# Overview of the formation energy and mean nearest-neighbour distance of crystals of space group C2/m that contain molybdenum

I computed the formation energy and mean nearest-neighbour distance of 11 crystals of space group C2/m that contain molybdenum at the PBEsol level with VASP, and the table below summarizes the values.

```
crystal    formation energy (eV/atom)  mean nearest-neighbour distance (Å)
NbMo3N4                       -0.7903                                2.160
NiRuMo                         0.0735                                2.555
W2Mo3                         -0.0061                                2.718
Nb2WMo2                       -0.0770                                2.719
Ta2NbMoC4                     -0.4832                                2.191
WMo6                          -0.0061                                2.710
Al6WMo                        -0.1808                                2.689
TiMoN2                        -1.2028                                2.130
V3MoO8                        -2.3430                                1.926
W2MoSi6                       -0.5006                                2.592
Ta2MoC3                       -0.4200                                2.193
```

- I obtain the largest mean nearest-neighbour distance for Nb2WMo2, with 2.719 Å, and the smallest for V3MoO8, with 1.926 Å.
- Looking at the mean nearest-neighbour distances and formation energies together, a larger mean nearest-neighbour distance is mostly accompanied by a higher formation energy.
- This does not hold for Nb2WMo2 and NiRuMo. Although the mean nearest-neighbour distance of Nb2WMo2 is larger (2.719 Å compared with 2.555 Å), its formation energy of -0.0770 eV/atom is lower than the 0.0735 eV/atom of NiRuMo.